## Computed lattice parameter c, minimum optical phonon frequency and volume per atom across crystals of the WC type

For 18 crystals of the WC type, I calculated lattice parameter c, minimum optical phonon frequency and volume per atom with PET-MAD-S 1.6 in UPET 0.3.1, and the table collects them.

| crystal | c (Å) | min. optical phonon at Γ (cm⁻¹) | volume per atom (Å³) |
|---|---|---|---|
| VN | 2.6396 | 576.1 | 8.54 |
| NbN | 2.8846 | 498.6 | 10.96 |
| TaN | 2.8699 | 497.0 | 10.74 |
| NbC | 2.8418 | 438.6 | 11.66 |
| NbAs | 3.5114 | 262.7 | 17.49 |
| LiAl | 4.5996 | 203.5 | 16.11 |
| AlCu | 4.0358 | 182.0 | 13.31 |
| LiPb | 4.6116 | 167.1 | 23.29 |
| MgRu | 4.3931 | 149.0 | 15.03 |
| MgZn | 4.4602 | 140.8 | 18.00 |
| TiCu | 4.3894 | 131.6 | 14.03 |
| CuRu | 4.3373 | 118.3 | 12.80 |
| MgZr | 5.4672 | 102.9 | 22.46 |
| YZr | 5.3662 | 94.7 | 27.36 |
| InAg | 4.5636 | 70.4 | 20.65 |
| AgSb | 4.4352 | 53.5 | 22.87 |
| SrLa | 6.5172 | 44.5 | 42.57 |
| CdPb | 5.3361 | 29.7 | 27.45 |

For CdPb the minimum optical phonon frequency is 29.7 cm⁻¹, the lowest in the set, whereas VN reaches 576.1 cm⁻¹, the highest. Crystals with a larger volume per atom mostly have a lower minimum optical phonon frequency, though not in every case. NbAs goes against this: its volume per atom is larger than that of CuRu (17.49 Å³ against 12.80 Å³), yet its minimum optical phonon frequency is higher, 262.7 cm⁻¹ against 118.3 cm⁻¹. If you take the 3 crystals that contain nitrogen, their minimum optical phonon frequency averages 523.9 cm⁻¹, while the rest come to 146.0 cm⁻¹.